**Survey of crystals of space group I4/mmm with respect to minimum direct gaps**

Calculations with PBEsol in FLEUR were carried out for 19 crystals of space group I4/mmm. The table gives the resulting minimum direct gaps. The crystal structures used in these calculations had previously been relaxed with PBE. Mean atomic masses are included for reference. They follow from the formula and are not outputs of the calculations.

| crystal | minimum direct gap (eV) | mean atomic mass (u) |
|---|---|---|
| Sc4InN5 | 0.18 | 36 |
| Ge4SnTe5 | 0.22 | 105 |
| Sc2AlN3 | 0.35 | 26 |
| BaCu2Se2 | 0.41 | 84 |
| Sc2GaN3 | 0.46 | 34 |
| Sc2InN3 | 0.52 | 41 |
| CaSc2CO2 | 0.58 | 29 |
| Sr4Bi2O | 0.88 | 112 |
| Sr4As2O | 1.21 | 74 |
| Bi2SeO2 | 1.26 | 106 |
| Na4MgTe2Cl2 | 1.37 | 49 |
| BaLi2Se2 | 1.65 | 62 |
| Li2PdH4 | 2.02 | 18 |
| La2TeO2 | 2.10 | 87 |
| Ba4SrO5 | 2.15 | 72 |
| Y2TeO2 | 2.15 | 67 |
| BaO2 | 2.18 | 56 |
| Zr2HfO6 | 3.50 | 51 |
| SrCa2F6 | 6.89 | 31 |

In this table, the minimum direct gap shows no clear dependence on the mean atomic mass.